Sheets that contain selenium compared by electron affinity, band gap and ionisation energy

I calculated the electron affinity, band gap and ionisation energy for 6 sheets that contain selenium with PBEsol, using GPAW 26.7.0, and put the results in the table below. The atomic positions and cells were relaxed with PBE+D3(BJ) first, and the calculations here were run on those structures.

| crystal | form | electron affinity (eV) | band gap (eV) | ionisation energy (eV) |
|---|---|---|---|---|
| PtSe2 | 2 layers | 4.7 | 0.176 | 4.84 |
| Bi2TeSe2 | 3 layers | 4.7 | 0.612 | 5.29 |
| BiSbTeSe2 | 2 layers | 4.8 | 0.506 | 5.34 |
| Zr2HfSe6 | 2 layers | 5.3 | 0.238 | 5.50 |
| InSe | turned 180°, Se over In | 4.5 | 1.047 | 5.51 |
| Sc2CdSe4 | parallel, Se over Sc | 4.3 | 1.258 | 5.56 |

Broadly, the crystals with a larger band gap are the ones with a higher ionisation energy, though there are exceptions. It doesn't hold for Bi2TeSe2 and Zr2HfSe6. With 0.612 eV against 0.238 eV, Bi2TeSe2 has the larger band gap of the two, yet its ionisation energy (5.29 eV) is lower than that of Zr2HfSe6 (5.50 eV). Sc2CdSe4 has the highest ionisation energy in the table (5.56 eV), and PtSe2 has the lowest ionisation energy (4.84 eV).